This table covers 11 crystals of three elements. It shows mean nearest-neighbour distance and density. These were computed with PBEsol, using the unnamed code. Mean atomic mass comes from the formula alone. No calculation is needed.

```
crystal,mean atomic mass (u),mean nearest-neighbour distance (Å),density (g/cm³)
SnPbSe2 (Pmm2),121,2.965,7.32
NaBiS2 (Cccm),74,2.815,5.31
NaBiS2 (I4_1/amd),74,2.802,5.36
AgAu2Sn3 (P-3m1),143,2.801,10.55
NbTeS (F-43m),84,2.571,5.86
In3AsP2 (Cc),80,2.559,5.07
Al4FeOs (Pmc2_1),59,2.515,7.35
FeRh2Se4 (P-1),83,2.428,8.06
Al3BAs4 (P3m1),49,2.311,3.96
ZnSiP2 (I-42d),39,2.278,3.45
MnCrB2 (P2/c),32,1.941,6.67
```

Mean atomic mass and mean nearest-neighbour distance tend to go together. Where the mean atomic mass is higher, the mean nearest-neighbour distance is usually larger too. NbTeS and NaBiS2 (Cccm) are one exception. The mean atomic mass of NbTeS is higher (84 u against 74 u). But its mean nearest-neighbour distance is smaller (2.571 Å against 2.815 Å).

A further exception is FeRh2Se4 compared with NaBiS2 (I4_1/amd). FeRh2Se4 has a higher mean atomic mass (83 u vs. 74 u), but its mean nearest-neighbour distance is smaller (2.428 Å vs. 2.802 Å). SnPbSe2 has the largest mean nearest-neighbour distance, at 2.965 Å. MnCrB2 has the smallest, at 1.941 Å.